**Films that contain oxygen: computed ionisation energy and band gap**

The table summarizes the ionisation energy and band gap computed for 10 films that contain oxygen, using the PBE method as implemented in CP2K 2026.2. Structural relaxation was performed separately, using PBEsol, before the properties were computed.

| crystal | crystal structure | film | ionisation energy (eV) | band gap (eV) |
|---|---|---|---|---|
| Sc2CO(11-20) | P-6m2 | 5.7 Å | 2.844 | 0.342 |
| In2O3(0001) | R-3c | 12.1 Å | 6.383 | 1.306 |
| LiInO2(100) | I4_1/amd | 4.3 Å | 5.553 | 1.891 |
| Ta2O5(010) | Pmmn | 6.5 Å | 5.575 | 1.919 |
| CuScO2(11-20) | P6_3/mmc | 8.0 Å | 4.187 | 2.115 |
| BaSr4O5(010) | Immm | 10.4 Å | 3.420 | 2.463 |
| TiO2(010) | Pbcn | 5.5 Å | 7.328 | 2.736 |
| LiTaO3(11-20) | R3c | 7.7 Å | 7.081 | 3.135 |
| GeO2(001) | Pbcn | 4.8 Å | 8.509 | 3.504 |
| ZrTiO4(100) | I-4m2 | 3.9 Å | 7.200 | 3.610 |

The upper end of the band gap range is occupied by ZrTiO4(100) (3.610 eV) and the lower end by Sc2CO(11-20) (0.342 eV). A higher ionisation energy is generally accompanied by a larger band gap, although the trend is not strict. An exception is provided by In2O3(0001) and BaSr4O5(010): In2O3(0001) has the higher ionisation energy (6.383 eV against 3.420 eV), yet its band gap is smaller (1.306 eV against 2.463 eV).